Below are 12 crystals that contain gallium with their bulk modulus, formation energy and shear modulus. We computed them with MACE-MPA-0, using MACE 0.3.16.

| crystal | bulk modulus (GPa) | formation energy (eV/atom) | shear modulus (GPa) |
|---|---|---|---|
| AlGa2BSb4 (Pm) | 57.7 | 0.0511 | 26 |
| Ga4SiGeS2 (I-4) | 60.1 | -0.2695 | 25 |
| GaTlP2 (R3m) | 65.7 | -0.0722 | 24 |
| Ga6As5P (P3m1) | 70.1 | -0.3599 | 34 |
| GaSnBO4 (Pnma) | 70.5 | -2.0757 | 39 |
| La2AlGa3Ni2 (Amm2) | 75.1 | -0.6042 | 41 |
| AlGa3P2N2 (Cmm2) | 89.5 | -0.3895 | 40 |
| GaCd4AgO6 (P2/m) | 93.5 | -1.0954 | 23 |
| ZrZn2Ga (P4/mmm) | 117.2 | -0.4319 | 72 |
| AlGa2In3N6 (Cm) | 126.2 | -0.3491 | 66 |
| LaSc2GaO6 (R3) | 145.0 | -3.2041 | 62 |
| LuGa2InO6 (P-3m1) | 166.8 | -2.4103 | 73 |

Of all crystals here, AlGa2BSb4 has the highest formation energy (0.0511 eV/atom) and LaSc2GaO6 the lowest formation energy (-3.2041 eV/atom). A higher bulk modulus tends to go with a lower formation energy. The trend fails for AlGa2In3N6 and GaSnBO4. AlGa2In3N6 has the higher bulk modulus of the two, 126.2 GPa against 70.5 GPa. Still, its formation energy is higher, at -0.3491 eV/atom against -2.0757 eV/atom. Ga6As5P and GaSnBO4 match closely in bulk modulus, at 70.1 GPa and 70.5 GPa. In formation energy they differ clearly, at -0.3599 eV/atom and -2.0757 eV/atom. Of the crystals, 4 contain oxygen. Their mean formation energy is -2.1964 eV/atom, against -0.3031 eV/atom for the others.